The formation energy and density of crystals of four elements from calculation

The table lists the formation energy and density of 10 crystals of four elements. All values were calculated with r2SCAN+SOC in the unnamed code.

```
crystal      structure  formation energy (eV/atom)  density (g/cm³)
Th4AsP3Te4       I-42m                       -1.34              8.3
TaNbVN3            P-6                       -1.24              9.5
TaNb4C2N3        P-6m2                       -0.93              9.3
MgSi2GeN4          I-4                       -0.72              3.8
ZnAlSeN            R3m                       -0.71              4.9
Al2InAs2P         P3m1                       -0.56              4.1
In2AgBiSe2       I-4m2                       -0.32              6.2
ZnGaCuIr         I-4m2                       -0.25             12.2
Cd2SiGeAs4         I-4                       -0.18              5.3
Zr4Ti4ZnAg3       I4mm                       -0.07              6.9
```

Sorting the crystals by density does not put them in any clear order of formation energy. The highest density in the table belongs to ZnGaCuIr, with 12.2 g/cm³. The lowest belongs to MgSi2GeN4, with 3.8 g/cm³.